**Table of volume per atom and formation energy for crystals that contain nitrogen**

Below are 10 crystals that contain nitrogen with their volume per atom and formation energy. The values come from rVV10 calculations in the unnamed code.

```
crystal	structure	volume per atom (Å³)	formation energy (eV/atom)
W2N3	P6_3/mmc	11.5	-0.14
H5C4SNO4	P-1	9.9	-0.53
ZnSi4PbN2	P-6m2	17.1	0.22
Ti4ZnPbN2	P-6m2	14.5	-0.94
Fe2As2Br3N3	P1	22.2	0.02
BaPbNCl	Pmm2	27.7	-0.71
Al3BSb2N2	Pm	17.4	-0.30
Fe2P2Br3N3	Cm	20.5	-0.08
H3Se2C4NO	P-1	13.0	-0.10
ZnGe4PbN2	P-6m2	18.4	0.34
```

Of all the entries, BaPbNCl has the largest volume per atom, at 27.7 Å³. The smallest is that of H5C4SNO4, at 9.9 Å³. The formation energy does not follow the volume per atom in any evident way in these data. ZnSi4PbN2 and Al3BSb2N2 have nearly the same volume per atom (17.1 Å³ and 17.4 Å³) but clearly different formation energies (0.22 eV/atom and -0.30 eV/atom).